Point defects in crystals that contain nitrogen compared by maximum shift of a host atom and outward shift of the neighbours

Using UPET, the maximum shift of a host atom and outward shift of the neighbours of 14 point defects in crystals that contain nitrogen were calculated with PET-MAD-S 1.6. The results are set out in the table below.

| crystal | crystal structure | defect | max. shift of a host atom (Å) | mean outward shift of neighbours (Å) |
|---|---|---|---|---|
| AlGaInN3 | P3m1 | Al-on-Ga antisite (site 2 of 2), cell of 36 atoms | 0.055 | 0.0 |
| Ti2NbN3 | Immm | N vacancy (site 1 of 2), cell of 29 atoms | 0.047 | 0.0 |
| HfTi3N4 | Pmmm | N vacancy (site 2 of 3), cell of 31 atoms | 0.027 | 0.0 |
| TiNbCN | C2/m | N-on-C antisite, cell of 32 atoms | 0.048 | 0.0 |
| HfTiN2 | P4/mmm | Hf vacancy, cell of 31 atoms | 0.100 | 0.0 |
| Hf2TiN3 | P-3m1 | N vacancy (next to 3 Hf and 3 Ti), cell of 23 atoms | 0.056 | 0.0 |
| HfTi2CN2 | I4/mmm | Hf-on-Ti antisite, cell of 30 atoms | 0.053 | 0.0 |
| Zr2CN | P4/nmm | N vacancy, cell of 31 atoms | 0.062 | 0.0 |
| Cu2NF | P-4m2 | Cu vacancy, cell of 31 atoms | 0.302 | 0.1 |
| Si3Ge3N8 | R-3m | Ge-on-Si antisite (4-fold site), cell of 28 atoms | 0.077 | 0.1 |
| MgGeN2 | R-3m | Mg vacancy, cell of 27 atoms | 0.081 | 0.1 |
| TiNb2CN2 | I4mm | Ti vacancy, cell of 29 atoms | 0.117 | 0.1 |
| Ti2CN | P4/mmm | N vacancy, cell of 31 atoms | 0.091 | 0.1 |
| Al3PN2 | P3m1 | P-on-Al antisite (next to 3 N), cell of 24 atoms | 0.514 | 0.1 |

The maximum shift of a host atom ranges from 0.027 Å for the N vacancy in HfTi3N4 to 0.514 Å for the P-on-Al antisite in Al3PN2. There is a tendency for outward shift of the neighbours and maximum shift of a host atom to go together: a larger outward shift of the neighbours generally comes with a larger maximum shift of a host atom. The tendency has exceptions. One is the Ge-on-Si antisite in Si3Ge3N8, which has a larger outward shift of the neighbours than the Hf vacancy in HfTiN2 (0.1 Å against 0.0 Å) but a maximum shift of a host atom of 0.077 Å, smaller than the 0.100 Å of the Hf vacancy in HfTiN2.